Mean nearest-neighbour distance and density of crystals of space group Cm that contain sulfur

The mean nearest-neighbour distance and density listed here for 12 crystals of space group Cm that contain sulfur are calculated values (PET-OMat-S+D3(BJ), UPET). Mean atomic masses come from the chemical formulas, not from the calculations. Calculations of this kind do not show whether all of these crystals can be made. Some exist only on paper.

```
crystal,mean atomic mass (u),mean nearest-neighbour distance (Å),density (g/cm³)
KPH2SO3,19.02,1.49,2.24
As4Se3S3,63.28,2.43,4.77
ZnCd5SeS5,72.23,2.48,4.85
Zn4Te3S,84.55,2.49,5.42
GaIn7S8,70.62,2.50,4.62
Zn2Cd4Se5S,83.94,2.50,5.36
HfPt2Se5S,110.62,2.51,8.60
In4TeSe2S,97.11,2.64,5.36
Sn5Se7S3,82.84,2.66,5.53
GaSb3Te2SeS3,86.54,2.66,5.60
Sn4Se7S,88.31,2.69,5.77
Sb6Te4Se3S2,102.80,2.87,6.06
```

Sb6Te4Se3S2 has the largest mean nearest-neighbour distance in the table (2.87 Å), and KPH2SO3 has the smallest mean nearest-neighbour distance (1.49 Å). Sorting by density roughly sorts by mean nearest-neighbour distance as well, with larger mean nearest-neighbour distances mostly among crystals of higher density. The tendency fails for HfPt2Se5S compared with Sn5Se7S3. Its density is higher (8.60 g/cm³ against 5.53 g/cm³), but its mean nearest-neighbour distance is smaller (2.51 Å against 2.66 Å).